### Crystals that contain tantalum: density of states near the Fermi level and density

Listed are 9 crystals that contain tantalum and their density of states near the Fermi level and density. The calculations used PW91 and were carried out in SIESTA. The mean atomic mass is taken from the formula of each crystal. It is not a result of the calculations.

```
crystal,structure,mean atomic mass (u),DOS within 0.2 eV of the Fermi level (states/eV per atom),density (g/cm³)
TiTaSi4,F222,56.9,0.265,6.50
TaNbC2,P4/mmm,74.5,0.347,10.95
ZrTa2NbN4,P2/m,75.3,0.407,11.21
TiTaN,Cmmm,80.9,0.553,10.29
ScTaIn2As2,F222,100.9,0.529,8.37
TaMo5,P2/m,110.1,0.524,11.28
Ta3Nb2Ru3,R-3m,129.0,0.976,12.67
TaRu,R-3m,141.0,1.196,14.31
Ta2I,C2/m,162.9,0.918,12.38
```

There is a broad trend in the table. A higher density of states near the Fermi level tends to go with a higher mean atomic mass, though not in every case. Not every crystal fits. TiTaN has the higher density of states near the Fermi level (0.553 states/eV per atom, against 0.524 states/eV per atom for TaMo5) but the lower mean atomic mass (80.9 u, against 110.1 u). TaRu has the highest density of states near the Fermi level in the table, 1.196 states/eV per atom. The lowest density of states near the Fermi level belongs to TiTaSi4, at 0.265 states/eV per atom.